# Calculated surface energy, electron affinity, ionisation energy and minimum direct gap of films that contain tantalum

This memo covers 9 films that contain tantalum. Their surface energy, electron affinity, ionisation energy and minimum direct gap were calculated with VASP using r2SCAN, and the results are tabulated below.

| crystal | crystal structure | film | surface energy (J/m²) | electron affinity (eV) | ionisation energy (eV) | minimum direct gap (eV) |
|---|---|---|---|---|---|---|
| NaTaN2(11-20) | R-3m | 7.8 Å | 1.931 | 2.7 | 3.80 | 1.144 |
| Ta2O5(001) | C2/c | 13.4 Å | 1.778 | 5.5 | 8.75 | 3.319 |
| TaAs(100) | I4_1md | 3.5 Å | 1.704 | 4.8 | 4.99 | 0.243 |
| TaRhO4(110) | I4_1md | 4.7 Å | 1.352 | 6.2 | 7.50 | 1.468 |
| Ta2ZnO6(100) | P4_2/mnm | 7.1 Å | 1.141 | 4.2 | 7.72 | 3.611 |
| ScTaO4(010) | P2/c | 11.3 Å | 1.055 | 2.8 | 7.29 | 4.534 |
| Li2TaNbO6(11-20) | R-3 | 5.2 Å | 1.021 | 3.3 | 7.20 | 3.863 |
| Sc2TaNbO8(001) | Immm | 10.3 Å | 0.655 | 4.9 | 7.32 | 2.459 |
| TaTlS3(010) | Pnma | 6.9 Å | 0.211 | 4.0 | 6.27 | 2.299 |

The electron affinity ranges from 2.7 eV for NaTaN2(11-20) to 6.2 eV for TaRhO4(110). Crystals whose ionisation energy is higher mostly show a larger electron affinity as well. This does not hold for every pair. ScTaO4(010) has the higher ionisation energy (7.29 eV against 4.99 eV for TaAs(100)), yet its electron affinity is smaller: 2.8 eV against 4.8 eV. ScTaO4(010) and Sc2TaNbO8(001) have nearly the same ionisation energy (7.29 eV and 7.32 eV) but clearly different electron affinities (2.8 eV and 4.9 eV).